This table brings together 11 films with (110) faces that contain hydrogen and their surface energy and band gap. The numbers come from r2SCAN calculations run in VASP.

<table>
<tr><th>crystal</th><th>crystal structure</th><th>film</th><th>surface energy (J/m²)</th><th>band gap (eV)</th></tr>
<tr><td>NiH(110)</td><td>rock salt</td><td>6.5 Å</td><td>1.8</td><td>0.0</td></tr>
<tr><td>NaHS(110)</td><td>P2_1/m</td><td>8.7 Å</td><td>0.2</td><td>3.9</td></tr>
<tr><td>Na2PtH6(110)</td><td>Fm-3m</td><td>10.2 Å</td><td>0.3</td><td>4.1</td></tr>
<tr><td>Cs2PtH3F3(110)</td><td>Fmm2</td><td>9.3 Å</td><td>0.2</td><td>2.9</td></tr>
<tr><td>SrH2(110)</td><td>fluorite</td><td>8.3 Å</td><td>0.5</td><td>2.0</td></tr>
<tr><td>NaLiSiH6(110)</td><td>F-43m</td><td>7.5 Å</td><td>0.4</td><td>2.3</td></tr>
<tr><td>H4BrN(110)</td><td>P-43m</td><td>5.6 Å</td><td>0.2</td><td>4.5</td></tr>
<tr><td>SrCaOsH6(110)</td><td>F-43m</td><td>5.2 Å</td><td>0.7</td><td>2.5</td></tr>
<tr><td>TiH2(110)</td><td>fluorite</td><td>13.9 Å</td><td>1.7</td><td>0.0</td></tr>
<tr><td>ScH2(110)</td><td>fluorite</td><td>10.0 Å</td><td>1.3</td><td>0.0</td></tr>
<tr><td>NaH(110)</td><td>rock salt</td><td>10.2 Å</td><td>0.5</td><td>3.5</td></tr>
</table>

- Taking the 4 crystals that contain sodium on their own, their band gap averages 3.4 eV. For the remaining crystals the mean is 1.7 eV.
- A higher surface energy mostly goes with a smaller band gap in this table, although the trend is not strict.
- Not all crystals follow this pattern. The surface energy is higher for Na2PtH6(110) (0.3 J/m²) than for Cs2PtH3F3(110) (0.2 J/m²), whereas the band gap of Na2PtH6(110) (4.1 eV) is larger than that of Cs2PtH3F3(110) (2.9 eV).